### Calculated work function and net spin moment per atom of films that contain nickel

The table below lists the calculated work function and net spin moment per atom of 10 films that contain nickel. All values were obtained with PBEsol in VASP 6.6.1.

\begin{tabular}{lrrrr}
\hline
crystal & crystal structure & film & work function (eV) & net moment per atom (μB) \\
\hline
Ni2CuAg(001) & – & 8 Å, Ag at the surface & 4.268 & 0.137 \\
FeNiF4(010) & Cmmm & 6.7 Å & 5.585 & 1.000 \\
FeNi(11-20) & R-3m & 8.7 Å & 4.415 & 1.677 \\
Ni2Pt(001) & P2/m & 12.5 Å & 5.408 & 0.549 \\
Fe2Ni3Pd3(111) & – & 8 Å, Pd at the surface & 5.253 & 1.066 \\
Al6CoNiRu4(010) & Cmmm & 12.4 Å & 4.872 & 0.000 \\
Ni2Au5Pd3(001) & – & 12 Å, Ni at the surface & 5.258 & 0.146 \\
NiCu(110) & C2/m & 9.5 Å & 4.549 & 0.160 \\
Ni2Au3(111) & – & 12 Å, Ni at the surface & 4.896 & 0.235 \\
Fe2Co2NiPt(010) & Amm2 & 5.5 Å & 4.890 & 1.775 \\
\hline
\end{tabular}

The largest work function in the table belongs to FeNiF4(010) (5.585 eV), and the smallest belongs to Ni2CuAg(001) (4.268 eV). The work function does not follow the net spin moment per atom in any evident way across this set.